Sommerfeld coefficient and maximum lasting d-shell moment of crystals that contain iridium

Using PBEsol+DMFT in w2dynamics 1.1.5 on the bands of Quantum ESPRESSO 7.5, we calculated the Sommerfeld coefficient and maximum lasting d-shell moment of 13 crystals that contain iridium, and the results are listed below. For the record, r2SCAN was used to relax the crystal structures before these values were calculated. The DMFT results are for the paramagnetic state at 600 K.

| crystal | structure | Sommerfeld coefficient γ (mJ/(K²·mol of atoms)) | max. lasting moment of a d shell (μB) |
|---|---|---|---|
| Co3IrSi4 | R3 | 0.429 | 0.08 |
| NiIrSi2 | Pmc2_1 | 0.790 | 0.02 |
| NiIrGe2 | Pmc2_1 | 0.828 | 0.01 |
| Al5Co2NiIr2 | P2/m | 1.142 | 0.22 |
| IrRuO4 | I4_1md | 1.743 | 0.34 |
| IrRu3 | P6_3/mmc | 2.082 | 0.09 |
| IrRu | WC type | 2.324 | 0.11 |
| IrMo3 | Pm-3n | 3.299 | 0.15 |
| VIr | P4/mmm | 3.301 | 0.32 |
| Ti2Co3Pt2Ir | C2/m | 3.358 | 0.53 |
| RhIrMo6 | Pm-3 | 3.601 | 0.15 |
| VIrO4 | Cmmm | 5.008 | 1.69 |
| NbCo2Ir | Heusler | 32.321 | 1.01 |

Of all entries, NbCo2Ir has the largest Sommerfeld coefficient at 32.321 mJ/(K²·mol of atoms), and Co3IrSi4 has the smallest Sommerfeld coefficient at 0.429 mJ/(K²·mol of atoms). In most cases, the crystals with a larger maximum lasting d-shell moment also show a larger Sommerfeld coefficient. Exceptions exist. Take IrRuO4: its maximum lasting d-shell moment, 0.34 μB, is larger than that of RhIrMo6, 0.15 μB. Yet its Sommerfeld coefficient, 1.743 mJ/(K²·mol of atoms), is smaller than that of RhIrMo6, 3.601 mJ/(K²·mol of atoms). Al5Co2NiIr2 and IrRu are another exception: Al5Co2NiIr2 has the larger maximum lasting d-shell moment (0.22 μB against 0.11 μB), yet its Sommerfeld coefficient is smaller (1.142 mJ/(K²·mol of atoms) against 2.324 mJ/(K²·mol of atoms)).